Computed values of maximum atomic spin moment and maximum gap near the Fermi level in point defects in crystals that contain scandium

The workflow computed maximum atomic spin moment and maximum gap near the Fermi level for 7 point defects in crystals that contain scandium. It used WC as the method and SIESTA as the program. The results are collected in the following table. The calculations start from structures that had already been relaxed with PBE.

| crystal | crystal structure | defect | max. spin moment of an atom (μB) | max. gap near the Fermi level (eV) |
|---|---|---|---|---|
| Sc2Br3F3 | – | Te-doped, sheet, cell of 32 atoms | 0.701 | 1.5 |
| Ba2ScTaO6 | Amm2 | P-doped, cell of 30 atoms | 0.668 | 1.0 |
| Sc3InO6 | R3 | In vacancy, cell of 39 atoms | 0.564 | 3.3 |
| LaSc2AlO6 | R3 | Sn-doped, cell of 40 atoms | 0.329 | 2.2 |
| YScB2O6 | R-3 | Y vacancy, cell of 39 atoms | 0.299 | 4.1 |
| ScAl3N4 | Cm | Hf-doped, cell of 32 atoms | 0.262 | 3.0 |
| ScAlGa2O6 | R3 | Mg-doped, cell of 40 atoms | 0.059 | 3.7 |

Of all crystals in the table, the Y vacancy in YScB2O6 has the largest maximum gap near the Fermi level, with 4.1 eV. P-doped Ba2ScTaO6 has the smallest, with 1.0 eV. As a rule, the maximum atomic spin moment is smaller in crystals whose maximum gap near the Fermi level is larger. The tendency does not hold for every pair. For Te-doped Sc2Br3F3, the maximum gap near the Fermi level is larger than for P-doped Ba2ScTaO6 (1.5 eV and 1.0 eV), but the maximum atomic spin moment is larger (0.701 μB and 0.668 μB).